### Mean nearest-neighbour distance and surface energy computed for films that contain molybdenum

The table lists the mean nearest-neighbour distance and surface energy of 7 films that contain molybdenum, as calculated with PBEsol in the unnamed code.

```
crystal          crystal structure   film  mean nearest-neighbour distance (Å)  surface energy (J/m²)
Ta4WMo5(110)                P4/mmm  9.0 Å                                2.691                   3.06
IrMo(10-10)                   R-3m  3.9 Å                                2.569                   3.06
Ta3WMo2(110)                P4/mmm  6.8 Å                                2.737                   3.14
TiMoN2(10-10)                P-3m1  7.4 Å                                2.067                   2.31
HfMoN2(11-20)                P-6m2  8.9 Å                                2.096                   1.69
Ti3MoSi2C6(100)                 C2  9.7 Å                                1.896                   1.60
MoN(10-10)                P6_3/mmc  9.8 Å                                2.110                   2.26
```

A mean nearest-neighbour distance of 2.737 Å is calculated for Ta3WMo2(110), the largest value in the table. The smallest, 1.896 Å, belongs to Ti3MoSi2C6(100). Where the surface energy is higher, the mean nearest-neighbour distance is usually larger too. An exception is TiMoN2(10-10): its surface energy is higher than that of HfMoN2(11-20) (2.31 J/m² against 1.69 J/m²), yet its mean nearest-neighbour distance is smaller (2.067 Å against 2.096 Å).